# Computed minimum direct gaps for crystals of space group P3m1

This table gives calculated values, not measured ones: the minimum direct gaps of 6 crystals of space group P3m1, obtained with PBEsol in Quantum ESPRESSO. Before these calculations, we relax all crystal structures with LDA. The formula alone fixes the mean atomic mass, so this column is not a calculated result.

```
crystal   mean atomic mass (u)  minimum direct gap (eV)
Mg3ZnO4                   25.3                    2.152
Mg3ZnSe4                  56.8                    1.955
LiBS2                     20.5                    1.332
Hf3SnO8                   65.2                    4.023
CaZrO3                    35.9                    3.674
GaAlN2                    31.2                    2.984
```

LiBS2 marks the lower end of the minimum direct gap values with 1.332 eV, and Hf3SnO8 the upper end with 4.023 eV. Crystals with a larger minimum direct gap mostly have a higher mean atomic mass as well. Counter to this tendency, the mean atomic mass of GaAlN2 (31.2 u) is lower than that of Mg3ZnSe4 (56.8 u), even though the minimum direct gap of GaAlN2 is larger (2.984 eV vs 1.955 eV). Among the 3 crystals that contain oxygen, the mean minimum direct gap is 3.283 eV, against 2.090 eV for all other entries.